## Crystals that contain vanadium and their minimum direct gap and formation energy

In this section I turn to 6 crystals that contain vanadium. Their minimum direct gap and formation energy, as listed below, come from calculations with PBE that I carried out in VASP.

| crystal | minimum direct gap (eV) | formation energy (eV/atom) |
|---|---|---|
| TaVSe5 (Pmm2) | 0.2 | -0.4113 |
| Li2NbVS6 (R3) | 0.7 | -0.8376 |
| Sc3V3N8 (P-6) | 1.1 | -1.0438 |
| Li2NbVO6 (Amm2) | 2.2 | -2.3918 |
| Ba2VGaO6 (Pmm2) | 1.6 | -2.4490 |
| TaVO5 (P4/nmm) | 1.9 | -2.6185 |

- I find that formation energy and minimum direct gap tend to move in opposite directions: where the formation energy is higher, the minimum direct gap is usually smaller.
- Consider Li2NbVO6 and Ba2VGaO6. The formation energy is -2.3918 eV/atom for Li2NbVO6 and -2.4490 eV/atom for Ba2VGaO6, so Li2NbVO6 has the higher formation energy. Its minimum direct gap, however, is larger: 2.2 eV, as against 1.6 eV.
- The minimum direct gap ranges from 0.2 eV for TaVSe5 to 2.2 eV for Li2NbVO6.